A table of densities of states near the Fermi level for crystals that contain copper

I ran PBEsol+SOC calculations in VASP for 14 crystals that contain copper, and the table below gives the densities of states near the Fermi level that came out of them. For the structures, I took the ones previously relaxed with PBEsol. I included the mean atomic mass, though it comes from the formula alone and not from the calculations.

```
crystal               structure  mean atomic mass (u)  DOS within 0.2 eV of the Fermi level (states/eV per atom)
SmCuO3         cubic perovskite                    52                                                       1.53
AlGaCu2Rh2Ru2              P4mm                    79                                                       1.23
AlGaNi2Cu2Ru2              P4mm                    68                                                       1.00
VCu2                       Immm                    59                                                       0.70
AlNiCuIr                   Pmmm                    85                                                       0.44
LaCuPO                   P4/nmm                    62                                                       0.39
Cu3Pt                      Pmmm                    96                                                       0.38
CuAsPI                     Pmm2                    74                                                       0.38
InCu                       R-3m                    89                                                       0.36
CuAg                     P4/mmm                    86                                                       0.29
InCu2                      C2/m                    81                                                       0.25
LaCuO3         cubic perovskite                    50                                                       0.23
La2CuO4                  I4/mmm                    58                                                       0.13
Sc2CuO4                  I4/mmm                    31                                                       0.09
```

Sorting the table by mean atomic mass does not bring the density of states near the Fermi level into any recognisable order. The mean density of states near the Fermi level is 0.89 states/eV per atom for the 3 crystals that contain aluminium and 0.43 states/eV per atom for all the others. The highest density of states near the Fermi level belongs to SmCuO3 and the lowest density of states near the Fermi level belongs to Sc2CuO4, with values of 1.53 states/eV per atom and 0.09 states/eV per atom.